## Table of minimum direct gap, ionisation energy and electron affinity for films with (110) faces

The table holds 6 films with (110) faces with their minimum direct gap, ionisation energy and electron affinity, all calculated with PBE using ABINIT 10.8.3. I used structures relaxed beforehand with PBEsol.

| crystal | crystal structure | film | minimum direct gap (eV) | ionisation energy (eV) | electron affinity (eV) |
|---|---|---|---|---|---|
| SiS2(110) | I-42d | 9.5 Å | 2.44 | 6.70 | 4.29 |
| AlP(110) | zinc blende | 11.6 Å | 1.70 | 5.74 | 4.49 |
| AlN(110) | zinc blende | 18.6 Å | 2.88 | 5.66 | 2.85 |
| Pb5TeSe4(110) | C2/m | 8.2 Å | 0.98 | 4.64 | 3.66 |
| TiC(110) | zinc blende | 14.9 Å | 0.32 | 3.52 | 3.36 |
| RbH(110) | rock salt | 12.6 Å | 2.63 | 3.17 | 0.87 |

Where the ionisation energy is higher, the electron affinity is usually larger too. The rule is not strict. One exception is SiS2(110): its ionisation energy is higher than that of AlP(110) (6.70 eV against 5.74 eV), yet its electron affinity is smaller (4.29 eV against 4.49 eV). I get the lowest ionisation energy for RbH(110) (3.17 eV) and the highest ionisation energy for SiS2(110) (6.70 eV). For AlP(110) and AlN(110) the ionisation energy is almost the same (5.74 eV, 5.66 eV). The electron affinity is not: 4.49 eV for AlP(110), 2.85 eV for AlN(110).